# Density, formation energy and net spin moment per atom of crystals that contain cobalt

Take 10 crystals that contain cobalt. Their density, formation energy and net spin moment per atom, as listed below, were obtained from r2SCAN calculations in VASP.

```
crystal,structure,density (g/cm³),formation energy (eV/atom),net moment per atom (μB)
Co7W,Fm-3m,11.1,0.148,1.10
Al2FeCo4W,R-3m,9.1,-0.326,1.00
Al3Co4,I4/mmm,6.2,-0.270,0.82
CoNi12PdPt2,Fmm2,11.3,-0.009,0.75
Li7Mn4CoO12,C2,4.3,-2.175,0.58
MgZnCo2F10,C2,3.9,-2.582,0.57
VAlCo2,P4/mmm,6.9,-0.405,0.50
HfCoF6,Fm-3m,4.6,-3.363,0.38
HfAlCo2,P4/mmm,9.9,-0.500,0.27
Al7Co4NiPt2,Pm,8.4,-0.731,0.24
```

Now compare the formation energy with the net spin moment per atom. Crystals whose formation energy is higher mostly have a larger net spin moment per atom too. This is a tendency, not a strict rule. HfAlCo2 and MgZnCo2F10 break the pattern. The formation energy of HfAlCo2 is higher: -0.500 eV/atom against -2.582 eV/atom. But its net spin moment per atom is smaller: 0.27 μB against 0.57 μB. Co7W has the largest net spin moment per atom here, 1.10 μB. Al7Co4NiPt2 has the smallest, 0.24 μB.